For 7 crystals that contain selenium, the table gives the band gaps as obtained from LDA calculations carried out with Quantum ESPRESSO. The atomic positions and cell shapes had already been relaxed with rev-vdW-DF2 before the present calculations. Unlike the other columns, the mean atomic mass needs no calculation. It is fixed by the formula alone.

```
crystal      structure  mean atomic mass (u)  band gap (eV)
B2SeC              R3m                    28           0.42
W2Mo2Te6SeS         Cm                   120           0.46
GePbSe3            R3m                   103           0.00
W2TeSe3          P-3m1                   122           0.63
VTeSe            P-6m2                    86           0.00
Ti2CrSe4S2        P3m1                    59           0.00
WTeSe             Pnnm                   130           0.77
```

On the whole, the mean atomic mass is higher where the band gap is larger. The trend does not hold for B2SeC and GePbSe3. With 0.42 eV, B2SeC has the larger band gap (against 0.00 eV for GePbSe3), but its mean atomic mass is lower: 28 u against 103 u. The 3 crystals that contain tungsten have a mean band gap of 0.62 eV, compared with 0.10 eV for the rest.

With LDA, calculated band gaps tend to come out smaller than those found in measurements.